We calculated the Fermi velocity, minimum optical phonon frequency, maximum zone-centre phonon frequency without LO shift and density of 15 crystals that contain antimony at the PBEsol level with SIESTA. The values are listed in the table below.

| crystal | structure | mean Fermi velocity (×10⁵ m/s) | min. optical phonon at Γ (cm⁻¹) | max. phonon at Γ, no LO shift (cm⁻¹) | density (g/cm³) |
|---|---|---|---|---|---|
| GaSb | P4/mmm | 10.92 | 29.82 | 105.70 | 6.79 |
| AuSb2 | fluorite | 11.20 | 99.93 | 111.09 | 9.20 |
| Cu2SnSb | Cmmm | 10.61 | −61.95 | 161.78 | 8.20 |
| AlSb | P4/mmm | 12.95 | 112.36 | 162.43 | 5.58 |
| Mg2Sb | antifluorite | 7.45 | 160.70 | 190.34 | 3.44 |
| CuSnSb2 | R3m | 6.20 | 35.05 | 211.33 | 6.02 |
| In2SbP | C222 | 9.12 | 21.53 | 215.24 | 6.64 |
| MnSb | NiAs type | 4.39 | 124.98 | 234.85 | 7.50 |
| TiSb | NiAs type | 2.51 | 143.59 | 247.76 | 6.50 |
| CoSnSb2 | R3m | 3.93 | 26.46 | 257.55 | 6.37 |
| CrSb | NiAs type | 4.85 | 140.87 | 278.94 | 7.26 |
| Li2CuSb | Heusler | 6.58 | 81.72 | 397.76 | 5.41 |
| GaInSbN | R3m | 5.33 | 55.78 | 531.22 | 6.10 |
| GaBSbAs | P3m1 | 8.76 | 33.08 | 706.12 | 5.79 |
| B2SbN | P3m1 | 4.25 | −128.58 | 962.38 | 5.45 |

AlSb shows the highest Fermi velocity of all entries, 12.95 ×10⁵ m/s. At the other end of the range lies TiSb, with 2.51 ×10⁵ m/s. In most cases, a crystal whose maximum zone-centre phonon frequency without LO shift is higher has a Fermi velocity that is lower. GaBSbAs and MnSb provide a counterexample. The maximum zone-centre phonon frequency without LO shift of GaBSbAs is higher (706.12 cm⁻¹ against 234.85 cm⁻¹), but the Fermi velocity of GaBSbAs is higher (8.76 ×10⁵ m/s against 4.39 ×10⁵ m/s).

The table follows the usual convention of reporting imaginary phonon frequencies as negative values. A structure with such a frequency is not stable in this form.